### Films that contain zinc: electron affinity and minimum direct gap

This brief covers 7 films that contain zinc. The electron affinity and minimum direct gap in the table come from my HSEsol calculations in the unnamed code. I used structures that had already been relaxed with PBE.

| crystal | crystal structure | film | electron affinity (eV) | minimum direct gap (eV) |
|---|---|---|---|---|
| MgZn2O3(11-20) | P3m1 | 4.9 Å | 3.3 | 3.49 |
| Zn2Cd3S5(010) | Cm | 4.0 Å | 3.4 | 3.26 |
| ZnAlInO4(11-20) | R3m | 6.6 Å | 4.1 | 3.24 |
| ZnS(10-10) | P6_3mc | 13.3 Å | 3.7 | 2.87 |
| ZnHg2SeS2(11-20) | P3m1 | 8.3 Å | 4.5 | 1.73 |
| HgZnTe2(11-20) | R3m | 11.3 Å | 4.1 | 1.47 |
| MgZn2CdO4(010) | Amm2 | 8.0 Å | 5.1 | 0.60 |

The minimum direct gap and the electron affinity tend to move in opposite directions in this table. Compare ZnAlInO4(11-20) with ZnS(10-10): ZnAlInO4(11-20) has the larger minimum direct gap (3.24 eV versus 2.87 eV), but an electron affinity (4.1 eV) that is larger than that of ZnS(10-10) (3.7 eV). The largest minimum direct gap in the table belongs to MgZn2O3(11-20), at 3.49 eV, and the smallest to MgZn2CdO4(010), at 0.60 eV.